**Crystals that contain scandium: bulk modulus, elastic constant C33 and Poisson's ratio**

Calculated bulk modulus, elastic constant C33 and Poisson's ratio are given for 17 crystals that contain scandium, using MACE-MPA-0 as implemented in MACE 0.3.16.

```
crystal	structure	bulk modulus (GPa)	C33 (GPa)	Poisson's ratio
ScHfTaO6	P4_2nm	201.21	431.3	0.29
ScAl3O6	P-3m1	195.74	300.8	0.28
Sc2AlGaO6	P-6m2	176.30	241.0	0.28
ScRh5	P6/mmm	170.17	337.0	0.34
ScAlBi2O6	P4/mmm	161.32	281.9	0.27
ScGa5N6	R3	149.41	286.7	0.26
Sc3ZnGaCdO8	R3m	149.37	246.2	0.33
ScInO3	P6_3/mmc	141.41	212.8	0.33
CuScO2	P6_3/mmc	139.11	334.2	0.37
Sc2CuAgO4	P-6m2	123.94	311.1	0.37
ScIn2Cu3O6	P-3m1	117.11	292.5	0.37
La2ScInO6	R3	98.43	89.2	0.27
GdScSi4	I-4m2	85.42	139.1	0.38
Sc3S2	R-3m	83.13	159.8	0.25
YSc2Al2As5	R3m	79.65	142.6	0.30
ScAgSO	P3m1	71.28	93.2	0.40
Sc2PCl3	P4/mmm	54.59	163.9	0.25
```

Among all entries, ScHfTaO6 has the highest elastic constant C33 at 431.3 GPa, while La2ScInO6 has the lowest at 89.2 GPa. The data show a tendency for bulk modulus to be higher where elastic constant C33 is higher. For CuScO2 and Sc2AlGaO6, the trend is reversed: 334.2 GPa against 241.0 GPa in elastic constant C33, but 139.11 GPa against 176.30 GPa in bulk modulus, so the bulk modulus of CuScO2 is lower. The 3 crystals that contain copper have a mean elastic constant C33 of 312.6 GPa, the others 223.2 GPa. Some of these crystals exist only on paper, and calculations of this type cannot tell whether all of them can be made.